**Crystals that contain germanium: band gaps**

The table lists the band gaps of 8 crystals that contain germanium, calculated with PBE in FLEUR MaX-R8.1. All structures were taken from an earlier relaxation with PBEsol. Mean atomic mass follows from the formula alone and is not a result of the calculations.

```
crystal       structure  mean atomic mass (u)  band gap (eV)
Si7Ge             P-4m2                  33.7          0.530
Si3Ge5            P-43m                  55.9          0.350
SiGe2              C2/m                  57.8          0.514
FeCo2Ge         Heusler                  61.6          0.000
Ge3Sn              P3m1                  84.1          0.000
Ge4Sn3Te3Se4        R3m                  96.1          0.217
PtIr3Si2Ge2          Pm                 121.6          0.000
TaIrRuGe           P4mm                 136.7          0.000
```

- Mean atomic mass and band gap mostly change in opposite directions, with higher mean atomic masses going along with smaller band gaps.
- The trend does not always hold. Ge4Sn3Te3Se4 has a higher mean atomic mass than FeCo2Ge (96.1 u against 61.6 u), yet its band gap is larger: 0.217 eV compared with 0.000 eV.
- The mean band gap is 0.349 eV among the 4 crystals that contain silicon and 0.054 eV among the others.